Results for crystals of space group Pm-3m: elastic constant C11, transverse speed of sound and volume per atom

Below you find the elastic constant C11, transverse speed of sound and volume per atom for 20 crystals of space group Pm-3m. The numbers are calculated values. We used PBEsol in GPAW. Unlike the other columns, the mean atomic mass depends only on the formula.

\begin{tabular}{lrrrr}
\hline
crystal & C11 (GPa) & transverse speed of sound (km/s) & mean atomic mass (u) & volume per atom (Å³) \\
\hline
Sc3AlC & 236.24 & 5.23 & 34.8 & 17.8 \\
Mg3CuO4 & 305.39 & 4.94 & 25.1 & 9.3 \\
Ca3AsN & 151.52 & 4.09 & 41.8 & 20.9 \\
Ti3InC & 326.35 & 4.08 & 54.1 & 14.8 \\
Hf3TaC4 & 613.46 & 3.99 & 95.6 & 11.9 \\
Ti3AuC & 397.21 & 3.81 & 70.5 & 14.2 \\
ZrHf3N4 & 650.75 & 3.72 & 85.3 & 11.5 \\
Sc3InB & 172.14 & 3.66 & 52.1 & 19.9 \\
Sc3PbC & 232.50 & 3.61 & 70.8 & 18.3 \\
Sc3PbB & 201.12 & 3.47 & 70.6 & 19.8 \\
Sr3ZnO4 & 195.49 & 3.37 & 49.0 & 15.4 \\
Ca3PbO & 112.01 & 3.05 & 68.7 & 22.2 \\
HfRh3B & 436.29 & 3.03 & 99.6 & 13.6 \\
Sr3SbN & 110.38 & 2.91 & 79.7 & 27.2 \\
LaRh3B & 318.05 & 2.65 & 91.7 & 15.2 \\
Sr3BiN & 103.92 & 2.62 & 97.2 & 27.8 \\
Ba3GeS4 & 114.16 & 2.44 & 76.6 & 29.5 \\
Ba3SnO & 78.91 & 2.22 & 109.3 & 31.8 \\
Ba4TeSe3 & 88.60 & 2.05 & 114.2 & 37.2 \\
Sb & 159.36 & 1.91 & 121.8 & 28.7 \\
\hline
\end{tabular}

Sc3AlC has the highest transverse speed of sound in the table, at 5.23 km/s. Sb has the lowest transverse speed of sound, at 1.91 km/s. Compare the transverse speed of sound with the mean atomic mass. On the whole, a higher transverse speed of sound comes with a lower mean atomic mass. The tendency does not always hold. For Hf3TaC4 the transverse speed of sound is 3.99 km/s, for Ca3PbO it is 3.05 km/s. The mean atomic mass of Hf3TaC4 is 95.6 u, which is higher than the 68.7 u of Ca3PbO. Also look at Ti3AuC and Sr3ZnO4. With 3.81 km/s, Ti3AuC has a higher transverse speed of sound than Sr3ZnO4, which has 3.37 km/s. The mean atomic mass does not follow. It is 70.5 u for Ti3AuC and 49.0 u for Sr3ZnO4. So the mean atomic mass of Ti3AuC is higher.